The table lists 16 crystals of two elements together with their Fermi velocity, mean nearest-neighbour distance, density and density of states near the Fermi level, calculated with HSE06 in the unnamed plane-wave code.

| crystal | structure | mean Fermi velocity (×10⁵ m/s) | mean nearest-neighbour distance (Å) | density (g/cm³) | DOS within 0.2 eV of the Fermi level (states/eV per atom) |
|---|---|---|---|---|---|
| Zr3Ag | I4/mmm | 3.3 | 3.0440 | 7.407 | 1.0 |
| AgPd3 | I4/mmm | 4.1 | 2.7573 | 11.385 | 0.7 |
| Ta2C | R-3m | 4.3 | 2.1707 | 14.934 | 0.5 |
| V2Sn | I4/mmm | 4.8 | 2.6146 | 7.917 | 0.4 |
| RuMo2 | I4/mmm | 5.5 | 2.6510 | 10.867 | 0.8 |
| LaN2 | I4/mmm | 5.7 | 1.6798 | 6.480 | 0.5 |
| VRh3 | Cu3Au type | 6.5 | 2.6531 | 11.307 | 0.4 |
| VW | CsCl type | 6.6 | 2.6467 | 13.658 | 0.7 |
| NbS | WC type | 6.8 | 2.5043 | 6.801 | 0.5 |
| CuPd2 | I4/mmm | 7.3 | 2.6489 | 10.926 | 0.4 |
| TaAu3 | P4/mmm | 7.6 | 2.8787 | 18.375 | 0.4 |
| AgPd | WC type | 7.7 | 2.8384 | 10.988 | 0.4 |
| WN | WC type | 8.4 | 2.1808 | 16.373 | 0.4 |
| GaS | rock salt | 9.2 | 2.6082 | 4.763 | 0.4 |
| Cu2Pd | I4/mmm | 12.0 | 2.5330 | 9.935 | 0.2 |
| AlAg2 | I4/mmm | 13.8 | 2.7481 | 8.088 | 0.2 |

A relation between the density and the mean nearest-neighbour distance is not apparent from these data. Of all crystals listed, TaAu3 has the highest density (18.375 g/cm³) and GaS the lowest (4.763 g/cm³).